Values of mean nearest-neighbour distance and band gap for 11 crystals that contain tellurium are given below. They were computed with VASP using rMS-RPBEl. The mean atomic mass listed for each crystal follows directly from its formula.

```
crystal     structure  mean nearest-neighbour distance (Å)  band gap (eV)  mean atomic mass (u)
InTe             Pnnm                                2.931            0.0                121.21
CdTe      zinc blende                                2.854            0.9                120.00
CdTe        rock salt                                3.042            0.0                120.00
Bi2TeO2        I4/mmm                                2.575            0.0                115.51
NbTe        NiAs type                                2.799            0.0                110.25
AsTe2       CdI2 type                                2.925            0.0                110.04
NiTe2       CdI2 type                                2.572            0.0                104.63
Zn5CdTe6         P31m                                2.670            1.2                100.41
ZnTe      zinc blende                                2.666            1.3                 96.49
Be5CdTe6         P31m                                2.489            2.2                 76.92
TeO3             R-3c                                1.946            1.4                 43.90
```

In most cases, the higher the mean atomic mass, the larger the mean nearest-neighbour distance. Bi2TeO2 departs from the tendency relative to AsTe2: mean atomic mass 115.51 u against 110.04 u, mean nearest-neighbour distance 2.575 Å against 2.925 Å. Its mean nearest-neighbour distance is thus smaller although its mean atomic mass is higher.

The tendency also fails for NiTe2 relative to ZnTe. With mean atomic mass values of 104.63 u and 96.49 u, NiTe2 has the higher mean atomic mass, whereas its mean nearest-neighbour distance of 2.572 Å is smaller than the value of 2.666 Å for ZnTe. Mean nearest-neighbour distance ranges from 1.946 Å for TeO3 to 3.042 Å for CdTe (rock salt).